For 12 films that contain zirconium, the table gives the surface energy and mean nearest-neighbour distance. These are calculated values, obtained with PET-MAD-S 1.6 in UPET.

| crystal | crystal structure | film | surface energy (J/m²) | mean nearest-neighbour distance (Å) |
|---|---|---|---|---|
| ZrSiS(100) | P4/nmm | 5.3 Å | 1.9 | 2.5391 |
| Zr2Cu(110) | I4/mmm | 4.5 Å | 1.8 | 2.6291 |
| ZrPtSi2(100) | Pmn2_1 | 6.1 Å | 1.5 | 2.5321 |
| ZrO2(010) | P2_1/c | 10.5 Å | 2.6 | 2.0370 |
| ZrC(001) | rock salt | 7.1 Å | 1.8 | 2.2940 |
| ZrAl3(100) | I4/mmm | 4.0 Å | 1.7 | 2.7696 |
| Ba2ZrS4(100) | I4/mmm | 12.3 Å | 0.5 | 2.6767 |
| ZrHfC2(11-20) | R-3m | 9.9 Å | 3.6 | 2.2300 |
| ZrTiO4(001) | P2/c | 10.3 Å | 1.2 | 1.9308 |
| ZrRe2(10-10) | P6_3/mmc | 9.2 Å | 2.9 | 2.6881 |
| ZrTiN(100) | Pmn2_1 | 4.8 Å | 2.5 | 2.0124 |
| ZrTiSi4(010) | Pmmn | 3.6 Å | 1.6 | 2.4528 |

We see no clear trend linking the mean nearest-neighbour distance to the surface energy in this set. A similar mean nearest-neighbour distance does not mean a similar surface energy. For Ba2ZrS4(100) and ZrRe2(10-10) the mean nearest-neighbour distance is 2.6767 Å and 2.6881 Å, but the surface energy is 0.5 J/m² and 2.9 J/m².